The electron affinity and band gap in this table belong to 11 films with (010) faces that contain oxygen and result from calculations with LDA in VASP.

| crystal | crystal structure | film | electron affinity (eV) | band gap (eV) |
|---|---|---|---|---|
| Na2SO4(010) | Fddd | 9.5 Å | 2.22 | 4.72 |
| LuTaO4(010) | Pc | 15.1 Å | 3.98 | 3.69 |
| ZrHfO4(010) | Pmmn | 3.5 Å | 2.77 | 3.56 |
| TiO2(010) | Pnma | 3.7 Å | 4.67 | 3.47 |
| Si2N2O(010) | Cmc2_1 | 11.0 Å | 3.71 | 3.10 |
| La2YScO6(010) | Cm | 7.5 Å | 1.52 | 3.06 |
| ZrTiO4(010) | Pc | 14.8 Å | 4.86 | 2.65 |
| ZrO2(010) | P2_1/c | 5.2 Å | 1.85 | 2.19 |
| SiO2(010) | Cc | 12.8 Å | 4.90 | 1.72 |
| Sr3Ca2O5(010) | C2/m | 5.2 Å | 2.06 | 1.32 |
| V2O5(010) | Pmmn | 11.6 Å | 5.88 | 0.65 |

If you sort by electron affinity, the band gaps come out with no clear pattern. Na2SO4(010) has the largest band gap in the table, 4.72 eV, and V2O5(010) has the smallest, 0.65 eV.